Crystals that contain scandium: minimum direct gaps

For 17 crystals that contain scandium, the minimum direct gaps were calculated with AM05, using Quantum ESPRESSO 7.5, and the results are collected in the table. Lattice and atomic positions were taken from an earlier relaxation carried out with PBE. Unlike the other columns, the mean atomic mass needs no calculation. It is fixed by the chemical formula.

| crystal | structure | mean atomic mass (u) | minimum direct gap (eV) |
|---|---|---|---|
| ScF3 | Pnma | 25 | 5.768 |
| LuScSi2O7 | C2 | 35 | 4.811 |
| LaScSi2O7 | C2 | 32 | 4.796 |
| Y2ScAlO6 | R3 | 35 | 4.629 |
| ScAlO3 | Cm | 24 | 4.085 |
| LaYSc2O6 | R32 | 41 | 3.939 |
| YScO3 | P3m1 | 36 | 3.922 |
| ScAlGa2O6 | R3 | 31 | 3.853 |
| LuScO3 | C2/m | 54 | 3.842 |
| LuScIn2O6 | P-3m1 | 55 | 2.127 |
| ScNbO4 | P-4m2 | 34 | 2.101 |
| Sc2Al3BiO9 | Cmmm | 35 | 2.026 |
| Sc2AlGa3N6 | Cm | 34 | 1.872 |
| Sc2GaInN4 | Pmm2 | 41 | 1.643 |
| Sc2AlN3 | Immm | 26 | 1.559 |
| Sc3GaN4 | P-6m2 | 33 | 1.185 |
| LaSc2SbO6 | R32 | 45 | 1.157 |

The largest minimum direct gap in this set belongs to ScF3 (5.768 eV) and the smallest to LaSc2SbO6 (1.157 eV). Between the minimum direct gap and the mean atomic mass, no consistent trend can be seen here.